The density of states near the Fermi level and outward shift of the neighbours of the 14 point defects in crystals that contain platinum in the following table are calculated values, obtained with rev-vdW-DF2 as implemented in VASP 6.6.1.

<table>
<tr><th>crystal</th><th>crystal structure</th><th>defect</th><th>DOS within 0.4 eV of the Fermi level (states/eV per atom)</th><th>mean outward shift of neighbours (Å)</th></tr>
<tr><td>PtSnSe3S</td><td>P3m1</td><td>Sn vacancy, cell of 23 atoms</td><td>0.6</td><td>-0.07</td></tr>
<tr><td>PdPtTe2</td><td>R3m</td><td>Pt-on-Te antisite (next to 3 Pd), cell of 28 atoms</td><td>0.5</td><td>-0.31</td></tr>
<tr><td>PtTe</td><td>R-3m</td><td>Te-on-Pt antisite, cell of 28 atoms</td><td>0.5</td><td>0.21</td></tr>
<tr><td>PtMoTeSe3</td><td>P3m1</td><td>Te-on-Pt antisite, cell of 24 atoms</td><td>0.4</td><td>0.20</td></tr>
<tr><td>HfPtSe4</td><td>P-3m1</td><td>Hf vacancy, cell of 23 atoms</td><td>0.4</td><td>-0.01</td></tr>
<tr><td>PtTeSe</td><td>P3m1</td><td>Se-on-Pt antisite, cell of 27 atoms</td><td>0.4</td><td>0.21</td></tr>
<tr><td>TaPtSe4</td><td>P-3m1</td><td>Se-on-Pt antisite, cell of 24 atoms</td><td>0.3</td><td>0.12</td></tr>
<tr><td>TiPtSe2S2</td><td>P-3m1</td><td>Ti vacancy, cell of 23 atoms</td><td>0.3</td><td>0.14</td></tr>
<tr><td>Pt2Te2SeS</td><td>Pm</td><td>Pt-on-Te antisite (site 1 of 2), cell of 24 atoms</td><td>0.3</td><td>-0.09</td></tr>
<tr><td>Pt3TeSe4S</td><td>Cm</td><td>Te-on-Se antisite (site 4 of 4), cell of 27 atoms</td><td>0.3</td><td>0.02</td></tr>
<tr><td>PtSeS</td><td>P-3m1</td><td>Pt vacancy, cell of 23 atoms</td><td>0.2</td><td>-0.03</td></tr>
<tr><td>TiPtS4</td><td>P-3m1</td><td>Ti-on-Pt antisite, cell of 24 atoms</td><td>0.2</td><td>0.06</td></tr>
<tr><td>TaPtSnS6</td><td>P3m1</td><td>Sn vacancy, cell of 35 atoms</td><td>0.2</td><td>-0.05</td></tr>
<tr><td>PtSnSe4</td><td>P2/m</td><td>Pt-on-Se antisite (next to 2 Pt and 1 Sn), cell of 24 atoms</td><td>0.2</td><td>-0.21</td></tr>
</table>

The density of states near the Fermi level and the outward shift of the neighbours show no clear relation to each other in this table. A mean outward shift of the neighbours of -0.11 Å is found for the 3 crystals that contain tin, against 0.05 Å for all other entries.